Minimum direct gap and electron affinity across single layers that contain sulfur

For 15 single layers that contain sulfur, we calculated the minimum direct gap and electron affinity with HSE06@PBE, using GPAW, and collect the results here. All crystal structures used here come from an earlier relaxation with PBEsol.

\begin{tabular}{lrr}
\hline
crystal & minimum direct gap (eV) & electron affinity (eV) \\
\hline
CdS & 3.2 & 4.120 \\
GaBiS3 & 2.7 & 3.951 \\
TaHgSeS2 & 2.6 & 4.189 \\
Al8Te2Se5S & 2.5 & 3.565 \\
Zr3Se4S2 & 2.3 & 4.745 \\
Zr2HfS6 & 2.3 & 4.816 \\
BiAsS3 & 2.1 & 4.192 \\
Sn3Se4S2 & 2.0 & 4.959 \\
GeSnS4 & 1.9 & 5.286 \\
Bi4Se5S & 1.7 & 4.819 \\
MoS3 & 1.7 & 5.292 \\
Zr3HfSe6S2 & 1.3 & 4.801 \\
Sb4Se5S & 1.2 & 4.589 \\
In4Se5S & 1.1 & 5.607 \\
HfSn3Se6S2 & 1.0 & 5.627 \\
\hline
\end{tabular}

In this set, the electron affinity is largest for HfSn3Se6S2 (5.627 eV) and smallest for Al8Te2Se5S (3.565 eV). Crystals with a larger electron affinity tend to have a smaller minimum direct gap. Despite an electron affinity of 4.959 eV, larger than the 4.589 eV of Sb4Se5S, Sn3Se4S2 has a minimum direct gap of 2.0 eV, which is larger than the 1.2 eV of Sb4Se5S. For Zr3Se4S2 and Zr3HfSe6S2, the electron affinity barely differs (4.745 eV, 4.801 eV), while the minimum direct gap does (2.3 eV, 1.3 eV).